### Results for crystals that contain indium: Poisson's ratio and volume per atom

The table below lists the Poisson's ratio and volume per atom of 9 crystals that contain indium, calculated with LDA in SIESTA.

\begin{tabular}{lrrr}
\hline
crystal & structure & Poisson's ratio & volume per atom (Å³) \\
\hline
In3AuP2Te2 & P-4m2 & 0.3581 & 28.45 \\
InTe & I4/mcm & 0.2556 & 29.75 \\
AlInAs2 & P-4m2 & 0.2830 & 25.08 \\
Li2InPb & Heusler & 0.2887 & 19.37 \\
GaInSb2 & P3m1 & 0.2832 & 31.05 \\
Sc3InN4 & Pm-3m & 0.2204 & 11.34 \\
ScInO3 & R3c & 0.3274 & 11.92 \\
GaInAs2 & R3m & 0.2782 & 25.04 \\
GaInN2 & P-4m2 & 0.3077 & 13.15 \\
\hline
\end{tabular}

The Poisson's ratio ranges from 0.2204 for Sc3InN4 to 0.3581 for In3AuP2Te2. The volume per atom and the Poisson's ratio vary largely independently of each other in these data.